### Crystals that contain selenium: calculated volume per atom and longitudinal speed of sound

I calculated the volume per atom and longitudinal speed of sound of 15 crystals that contain selenium with PBEsol in the unnamed code and list the results in the table below.

```json
[
  {"crystal": "Mg6Se5S (C2/m)", "volume per atom (Å³)": 19.8, "longitudinal speed of sound (km/s)": 5.64},
  {"crystal": "Zr3Te2Se (Cmcm)", "volume per atom (Å³)": 21.9, "longitudinal speed of sound (km/s)": 5.11},
  {"crystal": "BeCdSeS (Pmm2)", "volume per atom (Å³)": 20.4, "longitudinal speed of sound (km/s)": 4.79},
  {"crystal": "Zn2AlAgSe2S2 (Fmm2)", "volume per atom (Å³)": 21.5, "longitudinal speed of sound (km/s)": 4.70},
  {"crystal": "MgTiSe3 (R-3)", "volume per atom (Å³)": 21.6, "longitudinal speed of sound (km/s)": 4.60},
  {"crystal": "CdSnSeS (R3m)", "volume per atom (Å³)": 23.0, "longitudinal speed of sound (km/s)": 4.01},
  {"crystal": "SnPbSeS (R3m)", "volume per atom (Å³)": 25.9, "longitudinal speed of sound (km/s)": 3.78},
  {"crystal": "Ge2TeSe (Pm)", "volume per atom (Å³)": 24.3, "longitudinal speed of sound (km/s)": 3.76},
  {"crystal": "MgGa2Se4 (I-4)", "volume per atom (Å³)": 24.9, "longitudinal speed of sound (km/s)": 3.66},
  {"crystal": "MgGaInSe4 (R3m)", "volume per atom (Å³)": 25.3, "longitudinal speed of sound (km/s)": 3.66},
  {"crystal": "Sn5Te4Se (I4/mmm)", "volume per atom (Å³)": 30.2, "longitudinal speed of sound (km/s)": 3.64},
  {"crystal": "Ag2HgGeSe2S2 (Fmm2)", "volume per atom (Å³)": 24.1, "longitudinal speed of sound (km/s)": 3.64},
  {"crystal": "Cd6Te3SeS2 (P31m)", "volume per atom (Å³)": 29.8, "longitudinal speed of sound (km/s)": 3.45},
  {"crystal": "TlAgSe (Pnma)", "volume per atom (Å³)": 23.4, "longitudinal speed of sound (km/s)": 2.80},
  {"crystal": "In4Se5S (P1)", "volume per atom (Å³)": 27.9, "longitudinal speed of sound (km/s)": 2.79}
]
```

In general, the volume per atom is smaller where the longitudinal speed of sound is higher, although the trend is not strict. An exception: SnPbSeS has a higher longitudinal speed of sound than TlAgSe (3.78 km/s against 2.80 km/s), yet its volume per atom of 25.9 Å³ is larger than the 23.4 Å³ of TlAgSe.

Of all entries, Mg6Se5S has the highest longitudinal speed of sound (5.64 km/s) and In4Se5S the lowest (2.79 km/s). I find a similar longitudinal speed of sound for MgGa2Se4 and Sn5Te4Se, 3.66 km/s against 3.64 km/s, while the volume per atom separates them clearly, 24.9 Å³ against 30.2 Å³.